Table of ionisation energy and band gap for films with (100) faces

The table lists the ionisation energy and band gap of 12 films with (100) faces, calculated with TPSS in VASP. The crystal structures had been relaxed beforehand with PBE.

| crystal | crystal structure | film | ionisation energy (eV) | band gap (eV) |
|---|---|---|---|---|
| TiSiO4(100) | Cmmm | 12.6 Å | 7.64 | 1.423 |
| TaSi2BiO8(100) | I-4m2 | 10.3 Å | 6.62 | 2.444 |
| GaAlN2(100) | – | 10 Å, Al at the surface | 5.83 | 2.401 |
| ZnCd2Se3(100) | I-4m2 | 8.5 Å | 5.72 | 1.587 |
| Mg5TeSe3S(100) | Imm2 | 8.6 Å | 5.51 | 2.249 |
| Ga2AsP(100) | – | 8 Å, As at the surface | 5.37 | 1.645 |
| Al2Ga3SbN6(100) | – | 10 Å, Sb at the surface | 5.14 | 2.291 |
| AlGaInAs3(100) | Imm2 | 8.3 Å | 5.02 | 1.089 |
| In5As2P3(100) | I-4m2 | 6.4 Å | 5.01 | 0.582 |
| TiBrCl(100) | P4/nmm | 11.5 Å | 4.66 | 1.022 |
| SiGe(100) | Pmma | 15.8 Å, H-capped | 4.52 | 0.860 |
| SrSnN2(100) | P4/nmm | 4.0 Å | 3.42 | 0.516 |

The highest ionisation energy in the table belongs to TiSiO4(100), the lowest ionisation energy to SrSnN2(100). The band gap and the ionisation energy mostly rise together: crystals with a larger band gap usually show a higher ionisation energy. The tendency does not hold for Al2Ga3SbN6(100) and TiSiO4(100). Although Al2Ga3SbN6(100) has a larger band gap (2.291 eV, compared with 1.423 eV), its ionisation energy is lower: 5.14 eV against 7.64 eV. Averaged over the 3 crystals that contain silicon, the ionisation energy is 6.26 eV. Over the remaining crystals it is 5.08 eV.